### Phosphorus-doped crystals: density of states near the Fermi level, distance to the site's neighbours, change in volume per atom and substitution energy

So we have 10 phosphorus-doped crystals. For each, the table shows the density of states near the Fermi level, distance to the site's neighbours, change in volume per atom and substitution energy, calculated with PBEsol. The code was VASP.

```
crystal  crystal structure                                                              defect  DOS within 0.4 eV of the Fermi level (states/eV per atom)  mean distance to neighbours (Å)  change in volume (%)  substitution energy (eV)
RuO2              P4_2/mnm                                           P-doped, cell of 24 atoms                                                       0.66                            2.144                 4.322                      3.50
Zr2CN                 R-3m                                           P-doped, cell of 28 atoms                                                       0.26                            2.464                 3.460                      2.73
CrB                   Cmcm                                           P-doped, cell of 24 atoms                                                       0.69                            1.963                 3.367                      1.43
TiMoN2               P-3m1                                           P-doped, cell of 36 atoms                                                       0.39                            2.284                 2.913                      3.14
Ta2NbC3             I4/mmm                                           P-doped, cell of 30 atoms                                                       0.34                            2.409                 2.906                      1.62
TaFeB                P-62m                                           P-doped, cell of 27 atoms                                                       0.58                            2.258                 1.976                     -0.51
ZrNbCN              P4/mmm  P-doped, +3.6% biaxial strain in the (001) plane, cell of 32 atoms                                                       0.37                            2.491                 1.617                      0.33
MoCS                Cmc2_1                                           P-doped, cell of 36 atoms                                                       0.25                            1.740                -0.013                     -0.39
CuS               P6_3/mmc                                           P-doped, cell of 36 atoms                                                       0.34                            2.193                -0.044                      1.12
RuSi             CsCl type                                           P-doped, cell of 32 atoms                                                       0.19                            2.509                -0.059                      0.90
```

Which crystal has the largest change in volume per atom? That's P-doped RuO2, at 4.322 %. The smallest belongs to P-doped RuSi, at -0.059 %. Put the change in volume per atom next to the substitution energy. Mostly, when one goes up, so does the other. The trend isn't perfect. Compare P-doped TaFeB with P-doped CuS. Change in volume per atom: 1.976 % and -0.044 %. Substitution energy: -0.51 eV and 1.12 eV. So P-doped TaFeB has the larger change in volume per atom, but its substitution energy is lower.